### A computational survey of defect formation energy and density of states near the Fermi level in point defects in crystals that contain carbon

Calculated values of the defect formation energy and density of states near the Fermi level are presented for 9 point defects in crystals that contain carbon. The calculations were carried out with VASP at the r2SCAN level.

```
crystal    crystal structure                                              defect  defect formation energy (eV)  DOS within 0.4 eV of the Fermi level (states/eV per atom)
Ti7WC4                   R3m  C vacancy (next to 5 Ti and 1 W), cell of 23 atoms                          2.93                                                      0.657
TaVC2                 P4/mmm                         V vacancy, cell of 31 atoms                          3.86                                                      0.421
Ti4AlAsC2              P-6m2                 Al-on-As antisite, cell of 32 atoms                          1.20                                                      0.421
TaNbVC3                 P3m1                 Ta-on-Nb antisite, cell of 24 atoms                         −0.12                                                      0.379
TiTaNb2C4               P2/m   Ta-on-Nb antisite (site 2 of 2), cell of 32 atoms                         −0.09                                                      0.320
NbWCN                   Pmm2                         C vacancy, cell of 31 atoms                          3.06                                                      0.203
Zr2CN                 P4/mmm  Zr vacancy (next to 2 C and 4 N), cell of 31 atoms                          4.91                                                      0.187
Si9GeC4                   Cm          Si vacancy (site 5 of 9), cell of 41 atoms                          1.89                                                      0.152
Al3InC3                P-6m2                   Al interstitial, cell of 29 atoms                         −1.01                                                      0.124
```

Comparison of the density of states near the Fermi level with the defect formation energy reveals no consistent trend across these crystals. Of the crystals considered, the Zr vacancy in Zr2CN has the highest defect formation energy, at 4.91 eV, whereas the Al interstitial in Al3InC3 has the lowest, at −1.01 eV.

Only neutral defects are considered, and their energies correspond to atoms being exchanged with the pure elements.